For 8 films that contain tantalum, the work function and density of states near the Fermi level were calculated with VASP at the r2SCAN level and are given in the table. Before the calculations, the structures were relaxed using PBE.

| crystal | crystal structure | film | work function (eV) | DOS within 0.2 eV of the Fermi level (states/eV per atom) |
|---|---|---|---|---|
| ZrTa(0001) | – | 8 Å, Ta at the surface | 4.277 | 1.56 |
| TaN(10-10) | P-62m | 6.0 Å | 3.527 | 0.37 |
| TaNb3(110) | Fm-3m | 7.0 Å | 4.718 | 1.29 |
| ZrTa5C6(100) | C2/m | 14.4 Å | 4.054 | 0.35 |
| TaNbP2(11-20) | P-6m2 | 6.6 Å | 4.119 | 0.50 |
| TaRuN(100) | P4/nmm | 6.0 Å | 4.244 | 0.65 |
| TaNbTc2(110) | Heusler | 9.0 Å | 4.626 | 0.72 |
| TiTaMo2Si4(100) | – | 8 Å, Ta at the surface | 4.485 | 0.52 |

For most crystals in the table, a higher density of states near the Fermi level corresponds to a larger work function. One exception is ZrTa(0001). Its density of states near the Fermi level is higher than that of TaNbTc2(110) (1.56 states/eV per atom against 0.72 states/eV per atom), but its work function, 4.277 eV, is smaller than that of TaNbTc2(110), 4.626 eV. The density of states near the Fermi level is highest for ZrTa(0001) (1.56 states/eV per atom) and lowest for ZrTa5C6(100) (0.35 states/eV per atom).